**Comparing maximum atomic spin moment and gap between filled and empty levels across point defects in crystals that contain boron**

The table lists 6 point defects in crystals that contain boron together with their maximum atomic spin moment and gap between filled and empty levels. All values were calculated with PBE0@PBE in GPAW 26.7.0. A different method, r2SCAN, was used to relax the structures first.

```
crystal	crystal structure	defect	max. spin moment of an atom (μB)	gap between filled and empty levels (eV)
BPO4	I-4	B vacancy, cell of 47 atoms	0.354	2.7
BAsO4	I-4	B-on-As antisite, cell of 30 atoms	0.281	3.2
NaMgBO3	C2/c	16.7% Ge	0.192	2.7
BAs	–	As vacancy, sheet, cell of 31 atoms	0.163	1.7
BN	wurtzite	B interstitial, cell of 49 atoms	0.151	2.5
AlBN2	P3m1	Ge-doped, cell of 36 atoms	0.133	1.8
```

Most crystals with a larger gap between filled and empty levels also have a larger maximum atomic spin moment. This is a tendency, not a strict rule. The tendency does not hold everywhere. Take the B-on-As antisite in BAsO4 and the B vacancy in BPO4. The gap between filled and empty levels of the B-on-As antisite in BAsO4 is 3.2 eV and that of the B vacancy in BPO4 is 2.7 eV, so the B-on-As antisite in BAsO4 has the larger gap between filled and empty levels. Even so, the maximum atomic spin moment of the B-on-As antisite in BAsO4 is smaller than that of the B vacancy in BPO4, 0.281 μB compared with 0.354 μB. The gap between filled and empty levels is largest for the B-on-As antisite in BAsO4 (3.2 eV) and smallest for the As vacancy in BAs (1.7 eV). Averaged over the 3 crystals that contain oxygen, the gap between filled and empty levels is 2.9 eV. Averaged over all other crystals, it is 2.0 eV.